For 8 films with (11-20) faces we compute the band gap, mean nearest-neighbour distance, ionisation energy and surface energy with PBEsol in VASP 6.6.1. The table gives the values.

```
crystal	crystal structure	film	band gap (eV)	mean nearest-neighbour distance (Å)	ionisation energy (eV)	surface energy (J/m²)
MgZnTe2(11-20)	P3m1	8.8 Å	2.24	2.63	5.618	0.3
Zn2SeS(11-20)	R3m	5.8 Å	2.10	2.30	5.811	0.5
MgZnO2(11-20)	R3m	4.9 Å	2.06	1.89	5.499	1.3
GaAlSb2(11-20)	P3m1	4.3 Å	1.36	2.61	5.234	0.5
Al5As4P(11-20)	R3m	8.0 Å	1.08	2.41	5.462	0.8
Cs2O(11-20)	R-3m	14.4 Å	0.84	2.71	2.232	0.2
AlGa2Sb2P(11-20)	P3m1	8.4 Å	0.73	2.50	4.874	0.5
SrIn2P2(11-20)	P6_3/mmc	4.1 Å	0.59	2.57	3.677	0.7
```

The ionisation energy is highest for Zn2SeS(11-20), at 5.811 eV, and lowest for Cs2O(11-20), at 2.232 eV. The band gap and the ionisation energy tend to move together: where the band gap is larger, the ionisation energy is usually higher too.

A case that does not fit is the comparison of MgZnTe2(11-20) (band gap 2.24 eV, ionisation energy 5.618 eV) with Zn2SeS(11-20) (band gap 2.10 eV, ionisation energy 5.811 eV), where the larger band gap is accompanied by a lower ionisation energy. The 3 crystals that contain zinc have a mean ionisation energy of 5.643 eV, and the others have one of 4.296 eV.